Calculated longitudinal speed of sound, maximum zone-centre phonon frequency without LO shift, shear modulus and formation energy of crystals of space group Cm that contain lead

For this exercise we take 13 crystals of space group Cm that contain lead and tabulate their longitudinal speed of sound, maximum zone-centre phonon frequency without LO shift, shear modulus and formation energy. Every value was calculated with PET-MAD-S 1.6, using UPET.

```
crystal,longitudinal speed of sound (km/s),"max. phonon at Γ, no LO shift (cm⁻¹)",shear modulus (GPa),formation energy (eV/atom)
Cd5Pb3Te8,2.44,164.76,9.23,-0.4839
Cd5PbTeSe5,2.72,193.03,7.18,-0.6615
Sn8Pb2Te5Se5,2.96,144.06,18.52,-0.3951
Si7Pb9,3.27,399.92,20.30,0.3947
SnPb5Se3S3,3.32,209.55,23.89,-0.6448
Ge3Sn5Pb2,3.35,238.21,19.68,0.0909
Si5Pb3,3.39,488.85,15.72,0.3200
Ge7Pb3,3.44,259.73,23.18,0.1622
Ga2SnPbAs2P2,3.92,298.96,28.22,-0.0467
Si3Ge4Pb,4.79,392.86,37.87,0.1462
Si4Ge4PbC,5.35,710.29,47.88,0.2700
Si11Pb,6.56,505.98,48.30,0.1176
Si3PbC4,7.74,856.13,126.20,0.3264
```

Of all the crystals listed, Si7Pb9 has the highest formation energy (0.3947 eV/atom) and Cd5PbTeSe5 the lowest (-0.6615 eV/atom). Crystals with a higher maximum zone-centre phonon frequency without LO shift tend, on the whole, to have a higher formation energy as well. This does not hold for every pair. Although the maximum zone-centre phonon frequency without LO shift of Si4Ge4PbC (710.29 cm⁻¹) is higher than that of Si7Pb9 (399.92 cm⁻¹), the formation energy of Si4Ge4PbC is lower: 0.2700 eV/atom against 0.3947 eV/atom. If we group together the 3 crystals that contain selenium, their formation energies average -0.5671 eV/atom. The other crystals average 0.1297 eV/atom.